We computed mean nearest-neighbour distance and work function with r2SCAN in the unnamed code for 16 films with (100) faces, and the table gives the results.

\begin{tabular}{lrrrr}
\hline
crystal & crystal structure & film & mean nearest-neighbour distance (Å) & work function (eV) \\
\hline
ScNbB2(100) & Pmn2\_1 & 4.7 Å & 2.0485 & 3.471 \\
CaVO3(100) & Pnma & 8.0 Å & 1.9259 & 4.076 \\
Rh2Ru5(100) & C2/m & 8.8 Å & 2.5679 & 4.760 \\
Zr3HfN4(100) & Imm2 & 4.7 Å & 2.1123 & 3.726 \\
AlIn6(100) & – & 12 Å, In at the surface & 3.1007 & 3.987 \\
Y2CoNiGe(100) & – & 8 Å, Co at the surface & 2.5201 & 3.466 \\
YAl4N5(100) & C2/m & 4.3 Å & 1.8447 & 5.133 \\
ThRu2Ge2(100) & I4/mmm & 4.2 Å & 2.5118 & 4.406 \\
Ba2IrO4(100) & I4/mmm & 8.0 Å & 2.1758 & 3.109 \\
Zn5Ga5Cu3Ag2Ir5(100) & – & 10 Å, Ag at the surface & 2.5796 & 4.508 \\
Ru2Si(100) & Pnma & 7.9 Å & 2.4377 & 4.460 \\
Zr2Au(100) & I4/mmm & 5.0 Å & 2.8883 & 3.611 \\
AlIn2SbP2(100) & I4mm & 3.7 Å & 2.4330 & 3.535 \\
LaPd2Sb2(100) & P4/nmm & 9.3 Å & 2.7315 & 4.204 \\
Nb2Mo3(100) & C2/m & 6.5 Å & 2.6229 & 3.999 \\
AlAg8(100) & I4/mmm & 8.5 Å & 2.8033 & 4.216 \\
\hline
\end{tabular}

There is no obvious pattern linking the mean nearest-neighbour distance to the work function in these results. Ru2Si(100) and AlIn2SbP2(100) have nearly the same mean nearest-neighbour distance (2.4377 Å and 2.4330 Å), but clearly different work functions: 4.460 eV against 3.535 eV.